### Crystals that contain titanium: calculated density and mean nearest-neighbour distance

Calculated values of the density and mean nearest-neighbour distance are reported for 12 crystals that contain titanium. VASP was used throughout, with MS1 as the method. Unlike the other columns, the mean atomic mass is determined by the composition alone and was not calculated.

```
crystal,structure,density (g/cm³),mean atomic mass (u),mean nearest-neighbour distance (Å)
Ti2CuMo,P4/mmm,7.03,64,2.691
MgTiN2,I-42d,3.31,25,1.973
TiTaCN,P-6m2,9.85,64,2.199
Ba2HfTiO6,P4/mmm,7.21,60,2.184
Ba2ZrTiO6,P4/mmm,6.05,51,2.188
Ti3GeO8,Pmmm,4.62,29,1.937
Ti2V2Si4As3P,I4mm,5.34,47,2.528
TiAl5,R-3c,3.11,30,2.750
BaTiO3,Amm2,5.99,47,2.137
Ti2AlMo,P4/mmm,5.63,55,2.735
TiZnN2,I-42d,4.84,35,1.960
Ba4ZrHfTi2O12,I4/mmm,6.63,55,2.184
```

The lowest density is obtained for TiAl5, with 3.11 g/cm³, and the highest for TiTaCN, with 9.85 g/cm³. Crystals with a higher mean atomic mass tend to have a higher density as well.

An exception is found for Ti2AlMo and Ba2ZrTiO6. The mean atomic mass of Ti2AlMo is higher (55 u against 51 u), yet its density is lower (5.63 g/cm³ against 6.05 g/cm³). Although the atoms of Ti2AlMo are heavier, Ti2AlMo is less dense than Ba2ZrTiO6. This is explained by the larger volume per atom of Ti2AlMo, 16.1 Å³ against 14.0 Å³, since the density is given by the mean atomic mass divided by the volume per atom.